Here we collect 6 crystals of 6 elements and list their density, mean nearest-neighbour distance and band gap. All values were calculated with PBE+D3, using CP2K 2026.2.

| crystal | density (g/cm³) | mean nearest-neighbour distance (Å) | band gap (eV) |
|---|---|---|---|
| AlGa2InBiSbAs2 (Pm) | 5.5 | 2.565 | 0.000 |
| Ba3Zn3AsPTeO14 (P3) | 5.0 | 1.902 | 2.216 |
| Al2GaInSb2AsP (Cm) | 4.5 | 2.510 | 0.484 |
| Ba3Mg2CdB3O9F3 (R3) | 4.4 | 1.776 | 3.518 |
| Ba3Mg2ZnB3O9F3 (R3) | 4.3 | 1.769 | 3.969 |
| Ba3CaMg2B3O9F3 (R3) | 4.0 | 1.782 | 3.974 |

The mean nearest-neighbour distance runs from 1.769 Å for Ba3Mg2ZnB3O9F3 up to 2.565 Å for AlGa2InBiSbAs2. In most cases, going to a crystal with a larger mean nearest-neighbour distance brings a smaller band gap. Ba3CaMg2B3O9F3 and Ba3Mg2CdB3O9F3 run against this: Ba3CaMg2B3O9F3 has the larger mean nearest-neighbour distance (1.782 Å against 1.776 Å), yet its band gap is larger (3.974 eV against 3.518 eV).